This table gives 9 films that contain silicon and their surface energy, density of states near the Fermi level and work function. All values come from PBE calculations run in GPAW.

\begin{tabular}{lrrrrr}
\hline
crystal & crystal structure & film & surface energy (J/m²) & DOS within 0.2 eV of the Fermi level (states/eV per atom) & work function (eV) \\
\hline
VW2Si4Ge2(010) & Fmmm & 4.0 Å & 1.894 & 1.174 & 4.5 \\
NbWSi2Ge2(010) & Amm2 & 4.7 Å & 1.731 & 0.964 & 4.4 \\
TiCoSi(100) & Pnma & 12.2 Å & 2.663 & 0.946 & 4.8 \\
LuSi2(11-20) & P6/mmm & 4.1 Å & 0.886 & 0.765 & 4.5 \\
TaIrSi2(010) & Pmn2\_1 & 11.2 Å & 1.671 & 0.630 & 4.3 \\
ScTaGa2Si2(100) & C2 & 8.9 Å & 1.074 & 0.585 & 4.2 \\
MoSiGe(010) & Cmmm & 8.1 Å & 1.603 & 0.454 & 4.4 \\
Ti2SiC(100) & Pmn2\_1 & 8.9 Å & 1.937 & 0.442 & 3.8 \\
SrSi(001) & Cmcm & 16.2 Å & 0.566 & 0.278 & 2.8 \\
\hline
\end{tabular}

Of the crystals in the table, TiCoSi(100) has the largest work function, at 4.8 eV. SrSi(001) has the smallest, at 2.8 eV. Most crystals with a higher density of states near the Fermi level also show a larger work function. NbWSi2Ge2(010) and LuSi2(11-20) are an exception. NbWSi2Ge2(010) has the higher density of states near the Fermi level (0.964 states/eV per atom against 0.765 states/eV per atom). Yet its work function is smaller, at 4.4 eV against 4.5 eV.